The table that follows gives calculated values of effective electron mass and minimum direct gap for 13 crystals that contain mercury. All calculations were run in GPAW with r2SCAN. The crystal structures had been relaxed beforehand with PBEsol.

\begin{tabular}{lrrr}
\hline
crystal & structure & electron mass (mₑ) & minimum direct gap (eV) \\
\hline
Ga2HgTe4 & I-4 & 0.278 & 1.2 \\
Cs2HgTe2 & Pbam & 0.427 & 2.2 \\
Zn2CdHgSe4 & P3m1 & 0.079 & 0.7 \\
K4HgP2 & R-3m & 0.314 & 1.4 \\
Na2HgSiTeSe3 & Cm & 0.177 & 1.4 \\
Cs4HgP2 & R-3m & 0.330 & 1.5 \\
Li2HgSiTeSe3 & Cm & 0.180 & 1.5 \\
HgCdTe2 & P3m1 & 0.034 & 0.3 \\
Cs2HgS2 & Pbam & 0.637 & 2.7 \\
Li2HgI4 & P-42m & 0.272 & 2.0 \\
Zn2HgTeS2 & P3m1 & 0.091 & 0.3 \\
Rb4HgP2 & R-3m & 0.305 & 1.3 \\
Cs2HgSe2 & Pbam & 0.483 & 2.3 \\
\hline
\end{tabular}

The largest effective electron mass in the table, 0.637 mₑ, belongs to Cs2HgS2, whereas HgCdTe2 has the smallest, 0.034 mₑ. Crystals with a larger minimum direct gap tend to have a larger effective electron mass as well. The tendency is not without exceptions. Thus Li2HgSiTeSe3 has a larger minimum direct gap than Rb4HgP2 (1.5 eV against 1.3 eV), yet its effective electron mass is smaller: 0.180 mₑ compared with 0.305 mₑ. Averaged over the 4 crystals that contain caesium, the effective electron mass is 0.469 mₑ, whereas the others average 0.192 mₑ. Along Cs2HgS2 0.637 mₑ, Cs2HgSe2 0.483 mₑ, Cs2HgTe2 0.427 mₑ, where only one element changes as one goes down its group, the effective electron mass diminishes from each member to the next. Not all of these crystals need exist outside of calculation. Results of this kind leave open whether they can be made.